Calculated minimum direct gaps of crystals of three elements

I calculated the minimum direct gaps for 9 crystals of three elements with r2SCAN, using Quantum ESPRESSO, and list the results below. Before these calculations, I relaxed all structures with LDA. Unlike the other columns, the mean atomic mass is fixed by the formula.

\begin{tabular}{lrr}
\hline
crystal & minimum direct gap (eV) & mean atomic mass (u) \\
\hline
MgBe2P2 (P-3m1) & 3.216 & 20.86 \\
Zr2TiO6 (Immm) & 2.433 & 36.26 \\
MgZnO2 (R-3m) & 3.952 & 30.42 \\
TaNbN2 (Imm2) & 0.883 & 75.47 \\
ZrTi3O8 (C2/m) & 2.548 & 30.23 \\
Y3C2Br (P-3m1) & 0.404 & 61.77 \\
LiBO2 (P3m1) & 4.680 & 12.44 \\
BaTiO3 (R3m) & 2.941 & 46.64 \\
BaTiO3 (cubic perovskite) & 2.461 & 46.64 \\
\hline
\end{tabular}

On the whole, the mean atomic mass falls as the minimum direct gap rises, though not for every pair. The tendency does not hold for BaTiO3 (R3m) and Zr2TiO6. Although BaTiO3 (R3m) has the larger minimum direct gap, 2.941 eV compared with 2.433 eV, its mean atomic mass of 46.64 u is higher than the 36.26 u of Zr2TiO6.